Each row of the table is one of 20 crystals that contain ruthenium, and the columns give the Poisson's ratio, mean nearest-neighbour distance and shear modulus. These values were obtained by calculation with SevenNet-0 in SevenNet.

| crystal | structure | Poisson's ratio | mean nearest-neighbour distance (Å) | shear modulus (GPa) |
|---|---|---|---|---|
| Ba2TiRuO6 | P4/mmm | 0.2857 | 2.1784 | 74.94 |
| Al2FeRu | P4/mmm | 0.2918 | 2.5524 | 69.97 |
| Sr2RuPbO6 | P4/mmm | 0.3188 | 2.1992 | 48.15 |
| TaVRu2O8 | Cmm2 | 0.3655 | 1.9723 | 61.33 |
| Ca2LaRuO6 | C2/m | 0.3706 | 2.1038 | 33.71 |
| Ta2IrRuO8 | Cmmm | 0.3710 | 2.0087 | 63.68 |
| TaCo2Ru | P4/mmm | 0.3760 | 2.6180 | 61.82 |
| Zr4Pt3RuSi4 | Pm | 0.3785 | 2.5774 | 47.23 |
| SrRu2PbO6 | P4/mmm | 0.3836 | 2.1570 | 39.31 |
| IrRuO4 | Cmmm | 0.3900 | 1.9727 | 58.63 |
| Al2CuIrRu2 | P4/mmm | 0.3906 | 2.5904 | 48.57 |
| Co2Cu4PtRu | P4mm | 0.3909 | 2.5243 | 39.57 |
| Ti2CoRuSb2 | R3m | 0.3930 | 2.5859 | 28.13 |
| VNiRu2Si2 | Pmc2_1 | 0.3967 | 2.4434 | 43.31 |
| Co2CuRu | Cm | 0.4081 | 2.5075 | 35.73 |
| Co2CuRu | C2/m | 0.4094 | 2.5194 | 34.66 |
| Ni2PtRu3 | Cmmm | 0.4137 | 2.5865 | 42.47 |
| TaRhRu2 | P4/mmm | 0.4295 | 2.7536 | 40.19 |
| FeRu | R-3m | 0.4397 | 2.5388 | 40.92 |
| Pd3RuSi8 | Pm-3m | 0.4609 | 2.4446 | 10.34 |

Scanning the Poisson's ratio column, you will find the largest value for Pd3RuSi8, at 0.4609, and the smallest for Ba2TiRuO6, at 0.2857. A crystal with a higher Poisson's ratio will, more often than not, have a lower shear modulus. VNiRu2Si2 and Ca2LaRuO6 run against this tendency. VNiRu2Si2 has the higher Poisson's ratio of the two (0.3967 and 0.3706), while its shear modulus is higher (43.31 GPa and 33.71 GPa). Ca2LaRuO6 and TaCo2Ru have nearly the same Poisson's ratio, 0.3706 and 0.3760, but clearly different shear modulus: 33.71 GPa against 61.82 GPa. The 7 crystals that contain oxygen have a mean Poisson's ratio of 0.3550. For the others the mean is 0.3984.